Here are calculated maximum zone-centre phonon frequency without LO shift, Young's modulus and longitudinal speed of sound for 16 crystals that contain tungsten. The calculations were done with PET-MAD-S 1.6 in UPET.

| crystal | structure | max. phonon at Γ, no LO shift (cm⁻¹) | Young's modulus (GPa) | longitudinal speed of sound (km/s) |
|---|---|---|---|---|
| NbW | Cmmm | 197.4 | 185.5 | 4.4 |
| Ta2W2Mo | I4mm | 213.0 | 204.8 | 4.2 |
| NbW2Mo | Pm | 221.6 | 243.6 | 4.7 |
| W5Se8 | C2/m | 288.0 | 113.6 | 3.9 |
| Zr4WSi5 | R-3m | 382.7 | 99.1 | 5.4 |
| W2Si3Ge | Amm2 | 416.2 | 383.0 | 6.2 |
| WMoSi4 | Cmme | 442.2 | 407.1 | 7.3 |
| W3MoSi7Ge | Pmm2 | 451.2 | 396.2 | 6.7 |
| TaWMoC2 | R3m | 598.7 | 329.8 | 5.7 |
| HfWC | P3m1 | 632.0 | 287.4 | 5.0 |
| TiAlWC | R3m | 648.3 | 231.6 | 5.7 |
| HfWN | Cm | 652.8 | 308.0 | 5.2 |
| HfTa2WC4 | R3m | 660.5 | 376.1 | 5.7 |
| TiWCN | Pmm2 | 679.3 | 526.6 | 7.4 |
| VWC2 | P-6m2 | 723.0 | 246.6 | 6.3 |
| BaW2PbO8 | I-4 | 929.2 | 44.4 | 3.5 |

- As a rule, the higher the Young's modulus, the higher the longitudinal speed of sound, although the trend is not strict.
- One case against the trend: for Ta2W2Mo the Young's modulus is 204.8 GPa and the longitudinal speed of sound is 4.2 km/s, for Zr4WSi5 the Young's modulus is 99.1 GPa and the longitudinal speed of sound is 5.4 km/s. The higher Young's modulus here comes with the lower longitudinal speed of sound.
- The Young's modulus hardly separates NbW2Mo (243.6 GPa) from VWC2 (246.6 GPa). The longitudinal speed of sound does: 4.7 km/s against 6.3 km/s.